### Reading a table of density of states near the Fermi level and work function for films with (010) faces

Each row of the table is one of 12 films with (010) faces, and the columns give the density of states near the Fermi level and work function. These values were obtained by calculation with PBEsol in the unnamed plane-wave code.

```
crystal           crystal structure    film  DOS within 0.2 eV of the Fermi level (states/eV per atom)  work function (eV)
TiNi2Pt2Mo(010)                  Cm   5.5 Å                                                      0.947                 4.5
Co2SbAs(010)                     Cm  16.4 Å                                                      0.733                 4.9
TaW3Mo(010)                    Fmm2   9.0 Å                                                      0.723                 4.8
WP2(010)                       C2/m   7.9 Å                                                      0.528                 4.9
NiAs(010)                    Cmc2_1  16.2 Å                                                      0.507                 4.9
NiPdGe2(010)                 Pmc2_1  12.0 Å                                                      0.473                 4.4
WMoSi3Ge(010)                  Amm2   9.1 Å                                                      0.472                 4.4
Zr2SiGe(010)                 Pmn2_1  21.0 Å                                                      0.427                 2.7
GaInSb2(010)                     Cm  14.1 Å                                                      0.415                 4.3
HfTa2Nb2C5(010)                  Cm   6.7 Å                                                      0.301                 3.4
GaIn3Te4(010)                   P-1  13.9 Å                                                      0.262                 4.1
ZrHfTa2NbC5(010)               Imm2   6.8 Å                                                      0.217                 3.5
```

A crystal with a larger work function will, more often than not, also have a higher density of states near the Fermi level. The trend breaks for WP2(010) and TiNi2Pt2Mo(010): WP2(010) has a larger work function (4.9 eV, against 4.5 eV for TiNi2Pt2Mo(010)), but the density of states near the Fermi level of WP2(010) is lower, at 0.528 states/eV per atom against 0.947 states/eV per atom. Judging by work function alone, you might expect the trend to hold for GaIn3Te4(010) and Zr2SiGe(010), since GaIn3Te4(010) has the larger work function (4.1 eV against 2.7 eV). It does not hold here either: the density of states near the Fermi level of GaIn3Te4(010), 0.262 states/eV per atom, is lower than the 0.427 states/eV per atom found for Zr2SiGe(010). The 3 crystals that contain molybdenum have a mean density of states near the Fermi level of 0.714 states/eV per atom. For the others the mean is 0.429 states/eV per atom.